# Computed maximum gap near the Fermi level and maximum shift of a host atom for aluminium interstitials in crystals that contain arsenic

The following table presents calculated values of the maximum gap near the Fermi level and maximum shift of a host atom for 10 aluminium interstitials in crystals that contain arsenic. The calculations were performed in VASP 6.6.1 with PBEsol.

```
crystal,crystal structure,defect,max. gap near the Fermi level (eV),max. shift of a host atom (Å)
AlGa3As2P2,P3m1,"Al interstitial, cell of 33 atoms",0.8,2.5
AlGa4As5,Imm2,"Al interstitial, cell of 31 atoms",0.5,2.4
AlGaAsP,Pmm2,"Al interstitial, cell of 33 atoms",0.2,0.3
AlGa2AsP2,P3m1,"Al interstitial, cell of 25 atoms",0.4,0.3
Al5SbAs3P,Cm,"Al interstitial, cell of 31 atoms",0.3,0.2
Al4AsP3,R3m,"Al interstitial, cell of 49 atoms",0.4,0.2
Al3SbAs2,I-4m2,"Al interstitial, cell of 31 atoms",0.6,0.2
Al10Sb5As4P,P1,"Al interstitial, cell of 41 atoms",0.5,0.2
Al5AsP4,I-4,"Al interstitial, cell of 41 atoms",1.3,0.2
AlAs,zinc blende,"Al interstitial, cell of 55 atoms",0.5,0.1
```

Of the crystals in the table, the Al interstitial in Al5AsP4 has the largest maximum gap near the Fermi level (1.3 eV) and the Al interstitial in AlGaAsP the smallest (0.2 eV). For the crystals considered here, the maximum shift of a host atom and the maximum gap near the Fermi level vary largely independently of each other.